This table holds the calculated band gaps of 7 crystals of space group P2_1/m that contain selenium. The calculations were done in VASP at the r2SCAN level. For the geometry, we used structures that had already been relaxed with PBEsol. The mean atomic mass is taken from the formula of each crystal rather than from the calculations.

| crystal | band gap (eV) | mean atomic mass (u) |
|---|---|---|
| BaSeO3 | 4.2 | 53 |
| FeHSe2 | 0.0 | 54 |
| Ga6Se7 | 0.0 | 75 |
| ZrTiSe4 | 0.5 | 76 |
| Sn2SeS | 0.6 | 87 |
| In2BiSbSe2S2 | 0.0 | 98 |
| Pb3TeSe2 | 0.7 | 151 |

The band gap does not follow the mean atomic mass in any clear way in this set. The mean atomic mass is almost equal for BaSeO3 (53 u) and FeHSe2 (54 u). Their band gap differs clearly, with 4.2 eV against 0.0 eV.